Below are the density, band gap and mean nearest-neighbour distance of 8 crystals that contain oxygen. These were computed, not measured. We used PBE as run in VASP. No calculation was needed for the mean atomic mass. The formula fixed it.

| crystal | structure | density (g/cm³) | band gap (eV) | mean nearest-neighbour distance (Å) | mean atomic mass (u) |
|---|---|---|---|---|---|
| InAuO2 | P6_3/mmc | 9.29 | 0.000 | 2.10 | 85.9 |
| NbVMoO6 | Cm | 5.13 | 0.000 | 1.96 | 37.3 |
| Sr2LuVO6 | P4/mmm | 6.09 | 0.000 | 2.14 | 49.7 |
| NaFeO2 | C2/m | 4.24 | 0.000 | 2.13 | 27.7 |
| ZnGeSn2O4 | Cm | 5.33 | 1.294 | 2.06 | 54.9 |
| ZnGeO3 | R32 | 6.03 | 1.327 | 1.95 | 37.2 |
| NaTa2Ag3Sb2O12 | R3 | 7.74 | 1.808 | 2.08 | 57.2 |
| Si3GeO8 | P2/m | 4.66 | 3.516 | 1.80 | 23.7 |

We saw a tendency in the table. Where the band gap was larger, the mean nearest-neighbour distance was mostly smaller. NaTa2Ag3Sb2O12 went against this. Its band gap was larger than that of NbVMoO6 (1.808 eV against 0.000 eV). Yet its mean nearest-neighbour distance was larger: 2.08 Å against 1.96 Å.

Calculated with PBE, band gaps are usually too small compared with measurement. The volumes came from PBE, which usually gives them slightly too large. The densities are slightly too low as a result.